**Outward shift of the neighbours, maximum shift of a host atom and density of states near the Fermi level for point defects in crystals that contain lithium**

The table below lists the outward shift of the neighbours, maximum shift of a host atom and density of states near the Fermi level of 10 point defects in crystals that contain lithium, calculated at the r2SCAN level with VASP 6.6.1.

| crystal | crystal structure | defect | mean outward shift of neighbours (Å) | max. shift of a host atom (Å) | DOS within 0.4 eV of the Fermi level (states/eV per atom) |
|---|---|---|---|---|---|
| Li2CdGe | Heusler | Li vacancy, cell of 31 atoms | -0.229 | 0.445 | 0.28 |
| Li2CdAu | Heusler | Cd vacancy, cell of 31 atoms | -0.211 | 0.211 | 0.29 |
| Li5Sn2 | R-3m | Li vacancy (next to 5 Li and 3 Sn), cell of 27 atoms | -0.152 | 0.242 | 0.18 |
| Li2CdPd | Heusler | Pd-on-Cd antisite, cell of 32 atoms | -0.124 | 0.124 | 0.29 |
| LiMg2Pt | Heusler | Li vacancy, cell of 31 atoms | -0.101 | 0.101 | 0.33 |
| LiPb | CsCl type | Li vacancy, cell of 31 atoms | -0.089 | 0.089 | 0.34 |
| Ba2LiOsO6 | Fm-3m | Li vacancy, cell of 39 atoms | 0.052 | 0.052 | 0.47 |
| LiAl2Pt | Heusler | Al-on-Li antisite, cell of 32 atoms | 0.062 | 0.062 | 0.19 |
| Li2Ga2SiGe | P-4m2 | Si vacancy, cell of 23 atoms | 0.122 | 2.116 | 0.12 |
| LiIn | CsCl type | In-on-Li antisite, cell of 32 atoms | 0.141 | 0.141 | 0.29 |

The data suggest that the maximum shift of a host atom is generally smaller for crystals with a higher density of states near the Fermi level. This does not hold for every pair. The Cd vacancy in Li2CdAu has the higher density of states near the Fermi level (0.29 states/eV per atom against 0.19 states/eV per atom for the Al-on-Li antisite in LiAl2Pt), yet its maximum shift of a host atom is larger: 0.211 Å against 0.062 Å. The highest density of states near the Fermi level belongs to the Li vacancy in Ba2LiOsO6 (0.47 states/eV per atom) and the lowest to the Si vacancy in Li2Ga2SiGe (0.12 states/eV per atom).